**Computed band gaps for crystals that contain arsenic**

This table collects vdW-DF2 results for the band gaps of 7 crystals that contain arsenic. I performed the calculations with SIESTA. All structures were relaxed with PBE prior to the calculations reported here. The column of mean atomic masses reflects only the composition given by each formula, not the calculations.

| crystal | structure | mean atomic mass (u) | band gap (eV) |
|---|---|---|---|
| Ga4Sb2AsP | P-4m2 | 78.54 | 0.000 |
| Mn2Rh2SbAs3 | Pm | 82.78 | 0.000 |
| Al3InSbAs2P | Amm2 | 62.29 | 0.153 |
| ZnAs | Pbca | 70.15 | 0.445 |
| Ga5As2P3 | R3m | 59.14 | 0.681 |
| Al3GaSbAs2P | Amm2 | 56.66 | 0.740 |
| Al5As3P2 | R3m | 42.16 | 1.658 |

Crystals with a larger band gap tend to have a lower mean atomic mass. Compare ZnAs and Al3InSbAs2P. The band gap of ZnAs is larger (0.445 eV against 0.153 eV), but its mean atomic mass is higher (70.15 u against 62.29 u), contrary to the tendency.